I run PBEsol calculations in VASP for 9 crystals of space group I4/m, and the table shows the resulting volume per atom, density and net spin moment per atom. Unlike the other columns, the mean atomic mass follows directly from the formula.

| crystal | mean atomic mass (u) | volume per atom (Å³) | density (g/cm³) | net moment per atom (μB) |
|---|---|---|---|---|
| Ti4CrN5 | 31.35 | 9.118 | 5.709 | 0.151 |
| Sr2TiRuO6 | 42.02 | 11.848 | 5.889 | 0.197 |
| Ni2Pt12Ru | 170.63 | 14.362 | 19.729 | 0.168 |
| CoNi2Pt12 | 167.82 | 14.227 | 19.588 | 0.379 |
| La2ScRuO6 | 51.98 | 12.450 | 6.933 | 0.100 |
| NiPt4 | 167.80 | 14.193 | 19.633 | 0.212 |
| Sr2NiWO6 | 51.38 | 12.043 | 7.084 | 0.200 |
| CuWPb2O6 | 75.78 | 12.630 | 9.963 | 0.077 |
| Zr4CrN5 | 48.69 | 11.308 | 7.150 | 0.269 |

Ti4CrN5 has the smallest volume per atom, 9.118 Å³, and Ni2Pt12Ru the largest, 14.362 Å³. Crystals with a larger volume per atom mostly have a higher mean atomic mass as well, though not without exception. Against this tendency, Sr2TiRuO6 has a larger volume per atom than Zr4CrN5 (11.848 Å³ against 11.308 Å³) and yet a lower mean atomic mass (42.02 u against 48.69 u). The mean volume per atom is 14.261 Å³ among the crystals that contain platinum (there are 3) and 11.566 Å³ among the others.